For this report I calculated the volume per atom and formation energy of 10 crystals that contain selenium with MACE-MPA-0, using MACE, and the results are collected in the table. The mean atomic mass in the table is not a result of my calculations. It follows directly from the formula of each crystal.

| crystal | structure | mean atomic mass (u) | volume per atom (Å³) | formation energy (eV/atom) |
|---|---|---|---|---|
| CdSeO3 | R-3c | 48 | 15.245 | -0.71 |
| Ag2Se | Cmce | 98 | 21.372 | -0.04 |
| MgCu2SiSe4 | Pmn2_1 | 62 | 22.595 | -0.54 |
| LiNbSe3 | R3c | 67 | 22.913 | -0.74 |
| Mg5SeS4 | Cm | 33 | 24.047 | -1.38 |
| ZrSe2 | P4_2/nmc | 83 | 24.331 | -1.06 |
| Zn3HgTe2SeS | P3m1 | 95 | 27.474 | -0.45 |
| GeSnPb2Se4 | P4/mmm | 115 | 27.929 | -0.41 |
| YBi3Se4 | Pm-3m | 129 | 28.136 | -0.48 |
| HgPb2TeSe2 | Immm | 150 | 30.149 | -0.34 |

Of all the crystals in the table, HgPb2TeSe2 has the largest volume per atom (30.149 Å³) and CdSeO3 the smallest (15.245 Å³). As far as I can see, the volume per atom tends to be larger where the mean atomic mass is higher, with some exceptions. An example that breaks the pattern is Ag2Se compared with Mg5SeS4. Its mean atomic mass (98 u) is higher than that of Mg5SeS4 (33 u), and still its volume per atom (21.372 Å³) is smaller than the 24.047 Å³ of Mg5SeS4.